We calculated the volume per atom, density and band gap of 10 crystals that contain lithium. The method was PBEsol, and the program was VASP. Unlike the other columns, the mean atomic mass follows directly from the formula.

| crystal | structure | volume per atom (Å³) | density (g/cm³) | mean atomic mass (u) | band gap (eV) |
|---|---|---|---|---|---|
| Li2TlBiCl6 | Fm-3m | 35.046 | 3.032 | 64.0 | 1.406 |
| NaLiTe2 | P3m1 | 27.969 | 4.232 | 71.3 | 0.000 |
| NaLiLa2Ti4O12 | P1 | 11.386 | 5.040 | 34.6 | 2.273 |
| Li3Hf2Ir3B | R3m | 13.533 | 13.160 | 107.3 | 0.000 |
| Ca3Li3SbAsP | P-6 | 21.233 | 3.204 | 41.0 | 0.951 |
| LiTbIn | half-Heusler | 24.051 | 6.460 | 93.6 | 0.000 |
| LiSnN | P6_3mc | 14.887 | 5.193 | 46.6 | 0.903 |
| Li2Pt3 | R-3m | 13.817 | 14.401 | 119.8 | 0.000 |
| Li2SeS | P6_3mc | 17.262 | 3.004 | 31.2 | 0.389 |
| LiTlGeF6 | F-43m | 14.201 | 5.170 | 44.2 | 4.351 |

In most cases, a crystal with a higher mean atomic mass has a smaller band gap. This is a tendency, not a law. Among the departures from this tendency is Li2TlBiCl6. Its mean atomic mass of 64.0 u exceeds the 31.2 u of Li2SeS, whereas its band gap (1.406 eV) is larger than the 0.389 eV found for Li2SeS.